Calculated volume per atom and minimum direct gap of crystals of space group Pmm2

Here are the volume per atom and minimum direct gap of 9 crystals of space group Pmm2, as obtained from r2SCAN+D3(BJ) calculations with VASP.

| crystal | volume per atom (Å³) | minimum direct gap (eV) |
|---|---|---|
| GaB3PN3 | 11.7 | 1.88 |
| ZnSn7O8 | 17.2 | 1.58 |
| TaReMo2S8 | 17.9 | 1.56 |
| AlB7As8 | 19.2 | 0.73 |
| AlGa2BP4 | 21.5 | 1.79 |
| Mg3AsP | 22.3 | 1.71 |
| AlGa2BAs4 | 24.1 | 1.25 |
| AlB7Sb8 | 24.2 | 0.31 |
| AlGaIn2Sb4 | 31.6 | 0.54 |

AlB7Sb8 sits at the low end with a minimum direct gap of 0.31 eV, and GaB3PN3 at the high end with 1.88 eV. There is a tendency for the minimum direct gap to be smaller where the volume per atom is larger. An exception to this is AlGa2BP4 compared with ZnSn7O8. Its volume per atom is larger (21.5 Å³ against 17.2 Å³), and still its minimum direct gap (1.79 eV) is larger than that of ZnSn7O8 (1.58 eV). Compare AlGa2BAs4 and AlB7Sb8: almost equal in volume per atom (24.1 Å³ vs. 24.2 Å³), yet the minimum direct gap differs clearly (1.25 eV vs. 0.31 eV). For the 3 crystals that contain phosphorus, the mean minimum direct gap comes to 1.79 eV, compared with 0.99 eV for all other entries.